**Calculated values of maximum shift of a host atom and outward shift of the neighbours for point defects in crystals that contain titanium**

This table collects our PET-MAD-S 1.6 results for the maximum shift of a host atom and outward shift of the neighbours of 18 point defects in crystals that contain titanium. We run all calculations in UPET.

```
crystal,crystal structure,defect,max. shift of a host atom (Å),mean outward shift of neighbours (Å)
Ti2TaAl8Ru,Amm2,"Ta-on-Ti antisite (site 2 of 2), cell of 36 atoms",0.0,0.001
Ti6SiGe2,P-62m,"Si vacancy, cell of 53 atoms",0.3,-0.126
HfTi4N5,R-3m,"N vacancy (site 2 of 3), cell of 39 atoms",0.1,0.062
TiWSi4,F222,"W vacancy, cell of 35 atoms",0.1,-0.040
TiNbC2,P4/mmm,"Ti vacancy, cell of 31 atoms",0.1,0.045
ZrTiSi2,P2_1/m,"Si vacancy (next to 2 Si, 3 Ti and 4 Zr), cell of 31 atoms",0.1,-0.016
HfTi3Ge4,Pmmm,"Ti vacancy (next to 8 Ge and 4 Ti), cell of 31 atoms",0.1,-0.059
ZrTi2CN2,I4mm,"Ti vacancy (next to 4 C and 2 N), cell of 29 atoms",0.2,0.077
HfTiO4,P-42_1m,"Ti-on-Hf antisite, cell of 24 atoms",0.2,-0.081
TiCu,P4/nmm,"Ti-on-Cu antisite, −1.5% biaxial strain in the (001) plane, cell of 32 atoms",0.1,0.022
Ti2Al9W,P4/mmm,"W-on-Al antisite (site 3 of 4), cell of 24 atoms",0.0,-0.031
TiTaNbN3,Pmm2,"Ta-on-Ti antisite, cell of 24 atoms",0.0,-0.001
LaTiGe2,Cmcm,"La-on-Ti antisite, cell of 32 atoms",0.3,0.159
ZrHfTi2Si8,Amm2,"Si vacancy (site 4 of 6), cell of 35 atoms",0.1,0.013
Zr2HfTiN4,Pmm2,"Zr-on-Ti antisite, cell of 32 atoms",0.0,0.043
ZrTiN2,R-3m,"Zr-on-Ti antisite, cell of 28 atoms",0.1,0.054
TiBe12,I4/mmm,"Ti-on-Be antisite (12-fold site), cell of 26 atoms",0.8,0.207
CaTiB4C4,P4/m,"Ti vacancy, cell of 39 atoms",0.1,0.026
```

The Ti-on-Be antisite in TiBe12 has the largest outward shift of the neighbours in the table, 0.207 Å, and the Si vacancy in Ti6SiGe2 has the smallest outward shift of the neighbours, −0.126 Å. No clear tendency connects maximum shift of a host atom and outward shift of the neighbours in the table. Among the crystals that contain silicon, 4 in all, the mean outward shift of the neighbours is −0.042 Å. For the rest it is 0.037 Å.